Using VASP 6.6.1 with r2SCAN, we computed band gap, electron affinity, mean nearest-neighbour distance and surface energy for 9 films that contain oxygen. The values follow.

```json
[
  {"crystal": "TaNO(110)", "crystal structure": "P2_1/c", "film": "10.5 Å", "band gap (eV)": 2.127, "electron affinity (eV)": 3.404, "mean nearest-neighbour distance (Å)": 1.99, "surface energy (J/m²)": 1.876},
  {"crystal": "SnO2(001)", "crystal structure": "P4_2/mnm", "film": "6.4 Å", "band gap (eV)": 1.360, "electron affinity (eV)": 5.822, "mean nearest-neighbour distance (Å)": 1.98, "surface energy (J/m²)": 2.013},
  {"crystal": "HfO2(001)", "crystal structure": "P4_2/mnm", "film": "9.6 Å", "band gap (eV)": 4.527, "electron affinity (eV)": 1.718, "mean nearest-neighbour distance (Å)": 1.97, "surface energy (J/m²)": 2.021},
  {"crystal": "ZnCdO2(11-20)", "crystal structure": "R3m", "film": "5.1 Å", "band gap (eV)": 1.321, "electron affinity (eV)": 4.417, "mean nearest-neighbour distance (Å)": 1.95, "surface energy (J/m²)": 0.901},
  {"crystal": "ScTaO4(100)", "crystal structure": "I-4m2", "film": "3.9 Å", "band gap (eV)": 4.677, "electron affinity (eV)": 2.974, "mean nearest-neighbour distance (Å)": 1.94, "surface energy (J/m²)": 0.796},
  {"crystal": "ZrSiGe2O8(100)", "crystal structure": "Cmmm", "film": "9.3 Å", "band gap (eV)": 1.472, "electron affinity (eV)": 5.681, "mean nearest-neighbour distance (Å)": 1.83, "surface energy (J/m²)": 1.125},
  {"crystal": "V2Zn2O7(110)", "crystal structure": "C2/m", "film": "15.1 Å", "band gap (eV)": 2.530, "electron affinity (eV)": 5.202, "mean nearest-neighbour distance (Å)": 1.77, "surface energy (J/m²)": 0.507},
  {"crystal": "NbSi2BiO8(100)", "crystal structure": "I-4m2", "film": "6.8 Å", "band gap (eV)": 2.513, "electron affinity (eV)": 4.398, "mean nearest-neighbour distance (Å)": 1.71, "surface energy (J/m²)": 0.572},
  {"crystal": "SiO2(110)", "crystal structure": "I-42d", "film": "5.3 Å", "band gap (eV)": 4.883, "electron affinity (eV)": 2.888, "mean nearest-neighbour distance (Å)": 1.62, "surface energy (J/m²)": 1.411}
]
```

- A larger band gap mostly goes with a smaller electron affinity.
- This does not hold for ZrSiGe2O8(100) and ZnCdO2(11-20). Although ZrSiGe2O8(100) has the larger band gap (1.472 eV against 1.321 eV), its electron affinity of 5.681 eV is larger than the 4.417 eV of ZnCdO2(11-20).
- Values of electron affinity run from 1.718 eV (HfO2(001)) up to 5.822 eV (SnO2(001)).